# Crystals that contain lead and their calculated mean nearest-neighbour distance and density

Using LDA in SIESTA, we obtain the mean nearest-neighbour distance and density of 6 crystals that contain lead. The table below lists the results. Unlike the other values, the mean atomic mass follows from the formula and requires no calculation.

| crystal | mean nearest-neighbour distance (Å) | mean atomic mass (u) | density (g/cm³) |
|---|---|---|---|
| Si3Ge2PbC2 (R3m) | 2.1475 | 57.59 | 5.932 |
| PbSbO3 (cubic perovskite) | 2.2594 | 75.39 | 8.614 |
| PbSb2Te4 (R-3m) | 3.0824 | 137.30 | 7.137 |
| Sn3PbO4 (Amm2) | 2.2172 | 78.42 | 7.414 |
| Ti4Pb2O9F2 (C2/m) | 1.9725 | 46.34 | 6.431 |
| PbSb2Te2S2 (R3m) | 2.9034 | 110.01 | 6.807 |

- The mean nearest-neighbour distance is largest for PbSb2Te4, at 3.0824 Å, and smallest for Ti4Pb2O9F2, at 1.9725 Å.
- On the whole, the mean nearest-neighbour distance rises with the mean atomic mass, with some exceptions.
- An exception is Sn3PbO4: its mean atomic mass of 78.42 u is higher than that of PbSbO3 (75.39 u), while its mean nearest-neighbour distance of 2.2172 Å is smaller than that of PbSbO3 (2.2594 Å).